**Poisson's ratio, maximum zone-centre phonon frequency without LO shift, mean nearest-neighbour distance and Debye temperature of crystals that contain molybdenum**

For 11 crystals that contain molybdenum we have calculated the Poisson's ratio, maximum zone-centre phonon frequency without LO shift, mean nearest-neighbour distance and Debye temperature with MACE-MPA-0, using MACE, and the results are collected in the following table.

```
crystal,structure,Poisson's ratio,"max. phonon at Γ, no LO shift (cm⁻¹)",mean nearest-neighbour distance (Å),elastic Debye temperature (K)
Re2MoO9,Cmmm,0.26,770.4,1.8970,548.86
TaMo5N6,P3m1,0.43,550.3,1.9889,290.87
Nb2Mo4N3,C2/m,0.38,487.5,2.1017,404.17
Mo2AsN,Pmm2,0.39,549.2,2.3337,347.01
Co2RhMo,P4/mmm,0.27,218.3,2.6165,511.67
TiNbMo2N4,Cm,0.36,546.1,2.0946,508.90
Ta2MoN3,P-6,0.39,467.4,2.0478,352.99
TiIr3Ru3Mo,P4mm,0.27,209.8,2.7124,449.08
NbCrMo2N4,P2/m,0.30,618.2,2.1287,674.33
CrMoN,P4/nmm,0.35,517.4,2.0161,498.16
NbMo2,Fmmm,0.35,218.0,2.7191,401.31
```

- Crystals with a higher Poisson's ratio tend to have a lower Debye temperature, though the rule is not without exceptions.
- Compare TiNbMo2N4 with TiIr3Ru3Mo. The Poisson's ratio is 0.36 for TiNbMo2N4 and 0.27 for TiIr3Ru3Mo, so that of TiNbMo2N4 is higher. Even so, the Debye temperature of TiNbMo2N4, 508.90 K, is higher than that of TiIr3Ru3Mo, 449.08 K.
- Of all the crystals in the table, NbCrMo2N4 has the highest Debye temperature, 674.33 K, and TaMo5N6 the lowest, 290.87 K.